Calculations with PBE in GPAW provided the defect formation energy and maximum gap near the Fermi level for the 9 point defects in crystals that contain indium in the following table.

| crystal | crystal structure | defect | defect formation energy (eV) | max. gap near the Fermi level (eV) |
|---|---|---|---|---|
| Al2In3As3P2 | R3m | Al-on-In antisite (next to 4 As), cell of 30 atoms | -0.624 | 0.41 |
| AlInAs2 | P-4m2 | Li interstitial, cell of 33 atoms | 0.223 | 0.52 |
| Al2In3P5 | Imm2 | In-on-Al antisite, cell of 30 atoms | 0.741 | 1.16 |
| AlIn2As3 | I-4m2 | As-on-In antisite, cell of 30 atoms | 1.567 | 0.52 |
| AlInSbP | Pmm2 | Sb-on-Al antisite, cell of 32 atoms | 1.598 | 0.30 |
| InAs | zinc blende | As-on-In antisite, cell of 32 atoms | 2.076 | 0.29 |
| InHF2 | P4/mmm | H interstitial, cell of 33 atoms | 2.358 | 0.96 |
| Cs2InAgBr6 | Fm-3m | Cs vacancy, cell of 29 atoms | 4.586 | 0.49 |
| TaInO4 | P2/c | O vacancy (next to 1 Ta), cell of 23 atoms | 4.587 | 1.96 |

In this set of crystals, the defect formation energy does not follow the maximum gap near the Fermi level in any clear way. A mean defect formation energy of 0.701 eV holds for the 5 crystals that contain aluminium, against 3.402 eV for all others.

Each defect is neutral, and its energy is given for atoms exchanged with the pure elements.